## Crystals that contain boron: basal-plane phonon-limited resistivity at 300 K, density and formation energy

Here we look at 14 crystals that contain boron. The table shows their basal-plane phonon-limited resistivity at 300 K, density and formation energy. We calculated these values with PBEsol, using the unnamed plane-wave code.

```
crystal  structure  basal-plane phonon-limited resistivity at 300 K (μΩ cm)  density (g/cm³)  formation energy (eV/atom)
SnB3          R-3m                                                       21            5.295                      0.5293
AlB2        P6/mmm                                                        4            3.181                     -0.0707
TiNbB         P3m1                                                       28            5.975                     -0.2497
HfVB2       P4/mmm                                                        9            8.956                     -0.3094
RuB2      P6_3/mmc                                                       92            7.757                     -0.3146
Ni2B        I4/mcm                                                       10            8.360                     -0.3522
ReB2      P6_3/mmc                                                       12           12.794                     -0.4651
SrPt6B2     P6/mmm                                                        9           14.347                     -0.5329
YNiBC       P4/nmm                                                       15            6.012                     -0.5688
TaB2      I4_1/amd                                                        8           12.433                     -0.7047
Hf2BC         R-3m                                                        8           12.205                     -0.7274
V3B2        P4/mbm                                                       11            6.023                     -0.7773
ScB2        P6/mmm                                                        7            3.750                     -0.8945
CaNiBN      P4/nmm                                                       30            4.481                     -0.9385
```

Which crystal has the highest basal-plane phonon-limited resistivity at 300 K? The answer is RuB2, with 92 μΩ cm. The lowest basal-plane phonon-limited resistivity at 300 K is found for AlB2, with 4 μΩ cm. The formation energy and the basal-plane phonon-limited resistivity at 300 K do not follow each other in any clear way. Knowing one does not tell you the other in this table. Look at HfVB2 and RuB2. They nearly share the same formation energy: -0.3094 eV/atom against -0.3146 eV/atom. But the basal-plane phonon-limited resistivity at 300 K of HfVB2 is 9 μΩ cm, while that of RuB2 is 92 μΩ cm.